The data cover 9 films with (100) faces that contain oxygen. Their mean nearest-neighbour distance and surface energy were computed in SevenNet at the SevenNet-0+D3(BJ) level.

| crystal | crystal structure | film | mean nearest-neighbour distance (Å) | surface energy (J/m²) |
|---|---|---|---|---|
| SiGeO4(100) | Pmn2_1 | 7.0 Å | 1.7709 | 2.47 |
| ZrHfO4(100) | P2_1 | 10.1 Å | 2.0530 | 1.78 |
| HfSnO4(100) | Cmmm | 3.4 Å | 2.0588 | 1.64 |
| ZrSO(100) | P4/nmm | 7.2 Å | 2.2938 | 1.39 |
| NbPO5(100) | P4/nmm | 9.7 Å | 1.6142 | 1.30 |
| SrTiO3(100) | I4/mcm | 5.6 Å | 1.9704 | 1.12 |
| TiO2(100) | P4_2/mnm | 4.6 Å | 1.8290 | 0.92 |
| Ca4SbAsO(100) | I4mm | 6.8 Å | 2.5700 | 0.89 |
| SiO2(100) | P4_12_12 | 5.0 Å | 1.6347 | 0.82 |

The highest surface energy in the table belongs to SiGeO4(100), at 2.47 J/m². The lowest belongs to SiO2(100), at 0.82 J/m². The surface energy varies without a clear pattern when the crystals are compared by mean nearest-neighbour distance.